Calculations with SevenNet-0 in SevenNet give the maximum shift of a host atom, defect formation energy and outward shift of the neighbours of the 11 point defects in crystals that contain antimony collected in the table.

```
crystal         crystal structure                                                                       defect  max. shift of a host atom (Å)  defect formation energy (eV)  mean outward shift of neighbours (Å)
Al3Ga4InSb6As2                 Pm                                   Sb vacancy (site 6 of 6), cell of 31 atoms                            0.8                           2.2                                 -0.46
GaIn2Sb3                     P3m1                                  Sb vacancy (next to 4 In), cell of 23 atoms                            0.7                           1.5                                 -0.48
AlIn4Sb3As2                   R3m                                   In vacancy (site 3 of 4), cell of 29 atoms                            0.4                           1.1                                 -0.40
InSbSe3                         –           Sb-on-Se antisite (next to 3 In and 3 Sb), sheet, cell of 35 atoms                            0.3                           0.8                                  0.12
Al3Ga2Sb5                     R3m                            Sb-on-Ga antisite (site 1 of 2), cell of 30 atoms                            0.3                           0.9                                  0.21
Al3Ga2Sb4As                   R3m                            Sb-on-Al antisite (site 2 of 3), cell of 30 atoms                            0.2                           1.0                                  0.22
Na2LiSbO4                   P-6m2  Li-on-Na antisite, −1% biaxial strain in the (0001) plane, cell of 32 atoms                            0.2                          -0.3                                 -0.17
Ag12Sn3Sb                    Pmm2                            Sn-on-Ag antisite (site 5 of 8), cell of 32 atoms                            0.2                           0.3                                  0.07
BiSbTe2Se                       –                  Te vacancy (next to 2 Bi and 1 Sb), sheet, cell of 19 atoms                            0.2                           1.0                                  0.09
Ga2SbAs                     P-4m2                                          Sb-on-As antisite, cell of 32 atoms                            0.1                           0.4                                  0.12
CoSb3                        Im-3                                                 Co vacancy, cell of 31 atoms                            0.1                           0.5                                  0.04
```

There is a tendency for maximum shift of a host atom and defect formation energy to go together: a larger maximum shift of a host atom generally comes with a higher defect formation energy. An exception is the Li-on-Na antisite in Na2LiSbO4: its maximum shift of a host atom is larger than that of the Co vacancy in CoSb3 (0.2 Å against 0.1 Å), yet its defect formation energy is lower (-0.3 eV against 0.5 eV). Averaged over the 4 crystals that contain indium, the defect formation energy is 1.4 eV. Over the remaining crystals it is 0.5 eV. No crystal in the table exceeds the Sb vacancy in Al3Ga4InSb6As2 in defect formation energy, which reaches 2.2 eV there, and none falls below the Li-on-Na antisite in Na2LiSbO4, at -0.3 eV. Each defect is taken to be neutral, and its energy is calculated for atoms exchanged with the pure elements.